Crystals that contain cobalt: bulk modulus, elastic constant C11, shear modulus and longitudinal speed of sound

So we have 11 crystals that contain cobalt. For each, the table shows the bulk modulus, elastic constant C11, shear modulus and longitudinal speed of sound, calculated with PET-OMat-S. The code was UPET.

| crystal | bulk modulus (GPa) | C11 (GPa) | shear modulus (GPa) | longitudinal speed of sound (km/s) |
|---|---|---|---|---|
| SrCo2 (cubic Laves) | 67.8 | 87 | 16.3 | 3.691 |
| In2CoCu (Heusler) | 101.3 | 114 | 26.2 | 3.872 |
| CoAuSn2 (P-3m1) | 94.2 | 132 | 37.3 | 3.736 |
| CoBi (NiAs type) | 88.0 | 129 | 44.9 | 3.551 |
| Ti2CoSi (F-43m) | 154.4 | 204 | 45.4 | 6.212 |
| Co2PdSi6 (P-3m1) | 140.5 | 207 | 45.9 | 6.209 |
| CoCu3 (R-3m) | 153.1 | 262 | 58.8 | 5.078 |
| FeCo2Ge (Heusler) | 167.8 | 209 | 63.0 | 5.388 |
| CoNi2Pd (P4/mmm) | 188.8 | 334 | 83.0 | 5.533 |
| Mn2Fe3Co3 (R-3m) | 161.1 | 294 | 85.4 | 5.778 |
| Nb2Co9W (R3m) | 222.1 | 393 | 117.4 | 6.011 |

Which crystal has the highest elastic constant C11? That's Nb2Co9W, at 393 GPa. The lowest belongs to SrCo2, at 87 GPa. Put the shear modulus next to the elastic constant C11. Mostly, when one goes up, so does the other. The trend isn't perfect. Compare CoBi with CoAuSn2. Shear modulus: 44.9 GPa and 37.3 GPa. Elastic constant C11: 129 GPa and 132 GPa. So CoBi has the higher shear modulus, but its elastic constant C11 is lower.